**Table of static permittivity and volume per atom: crystals of space group P-31m**

This table holds static permittivity and volume per atom of 6 crystals of space group P-31m, all worked out by calculation in Quantum ESPRESSO with PBEsol.

```
crystal	static relative permittivity	volume per atom (Å³)
Li2HfF6	8.90	10.942
CaSb2O6	9.76	13.454
CdAs2O6	11.45	11.289
BaSb2O6	9.99	15.891
SrBi2O6	11.76	16.011
Li2ZrF6	9.69	11.035
```

At the top of the range in volume per atom stands SrBi2O6, with 16.011 Å³. At the bottom stands Li2HfF6, with 10.942 Å³. On the whole, the volume per atom is larger where the static permittivity is higher. Not every pair follows the tendency. CdAs2O6 has a higher static permittivity than CaSb2O6 (11.45 and 9.76), but its volume per atom is smaller (11.289 Å³ and 13.454 Å³).